The table lists maximum gap near the Fermi level, distance to the site's neighbours and change in volume per atom for 16 gallium-doped crystals, calculated with r2SCAN in the unnamed plane-wave code.

```
crystal      crystal structure                      defect  max. gap near the Fermi level (eV)  mean distance to neighbours (Å)  change in volume (%)
SiO2                        C2  Ga-doped, cell of 24 atoms                                 5.9                           1.8208                  2.24
MgAl2O4                   Cmcm  Ga-doped, cell of 70 atoms                                 5.9                           1.9791                  0.53
BN                    wurtzite  Ga-doped, cell of 72 atoms                                 5.7                           1.7916                  2.31
Mg2SiO4                 Cmc2_1  Ga-doped, cell of 42 atoms                                 5.4                           1.9737                  2.02
CaGe2O5                    P-1  Ga-doped, cell of 32 atoms                                 3.4                           1.9691                  1.58
ZnMoO4                    P2/c  Ga-doped, cell of 24 atoms                                 2.5                           2.0117                 -1.34
MgZn2CdS4                 P3m1  Ga-doped, cell of 32 atoms                                 2.1                           2.4297                 -0.41
Mg3Zn5O8                    Cm  Ga-doped, cell of 32 atoms                                 2.0                           1.8836                  0.87
InS                       Pnnm  Ga-doped, cell of 32 atoms                                 1.9                           2.4446                 -0.69
MgZn5O6                   P3m1  Ga-doped, cell of 36 atoms                                 1.2                           1.8801                  0.69
Cd4Te3S                   Pmm2  Ga-doped, cell of 32 atoms                                 0.9                           2.7444                 -0.06
InCuO2                    R-3m  Ga-doped, cell of 28 atoms                                 0.7                           2.0172                 -3.13
Al3In3Sb5As               Pmm2  Ga-doped, cell of 24 atoms                                 0.7                           2.5968                 -1.66
ZnGeAs2                  I-42d  Ga-doped, cell of 40 atoms                                 0.6                           2.4412                 -0.17
Cs2PtI6                  Fm-3m  Ga-doped, cell of 36 atoms                                 0.6                           2.8094                 -0.54
AgInTe2                  P-4m2  Ga-doped, cell of 32 atoms                                 0.2                           2.6665                 -1.26
```

A mean maximum gap near the Fermi level of 0.9 eV holds for the 4 crystals that contain indium, compared with 3.0 eV for the others. There is a tendency for the distance to the site's neighbours to be smaller in crystals whose maximum gap near the Fermi level is larger. The tendency does not hold for Ga-doped MgAl2O4 and Ga-doped MgZn5O6. The maximum gap near the Fermi level of Ga-doped MgAl2O4 is larger, at 5.9 eV against 1.2 eV, but its distance to the site's neighbours is larger: 1.9791 Å against 1.8801 Å. Another case that does not fit is Ga-doped Cd4Te3S compared with Ga-doped ZnGeAs2. With 0.9 eV, Ga-doped Cd4Te3S has a larger maximum gap near the Fermi level than Ga-doped ZnGeAs2 with 0.6 eV, and still the distance to the site's neighbours of Ga-doped Cd4Te3S (2.7444 Å) is larger than that of Ga-doped ZnGeAs2 (2.4412 Å).